### Crystals that contain silicon: mean nearest-neighbour distance and density of states near the Fermi level

The table below covers 9 crystals that contain silicon and gives the mean nearest-neighbour distance and density of states near the Fermi level of each. r2SCAN calculations in VASP supply every value.

```
crystal      structure  mean nearest-neighbour distance (Å)  DOS within 0.2 eV of the Fermi level (states/eV per atom)
Si4C               R3m                                 2.09                                                      0.087
NiPdIrSi6         Imm2                                 2.36                                                      0.163
Hf3SiCN3          P4mm                                 2.15                                                      0.234
Co2PdSi6         P-3m1                                 2.29                                                      0.237
CoNiPd2Si4          Pm                                 2.32                                                      0.251
TaSi2           I4/mmm                                 2.68                                                      0.257
CoPdSi2         Pmc2_1                                 2.30                                                      0.269
NbV3Si4           Pmmm                                 2.52                                                      0.623
Ti3Co3Si2Pb      P-62m                                 2.38                                                      0.724
```

At 2.68 Å, the mean nearest-neighbour distance of TaSi2 is the largest in the table. Si4C sits at the other end with 2.09 Å. In most cases, a crystal whose density of states near the Fermi level is higher also has a larger mean nearest-neighbour distance. Compare Co2PdSi6 with NiPdIrSi6: Co2PdSi6 has a higher density of states near the Fermi level (0.237 states/eV per atom against 0.163 states/eV per atom), and still its mean nearest-neighbour distance is smaller (2.29 Å against 2.36 Å).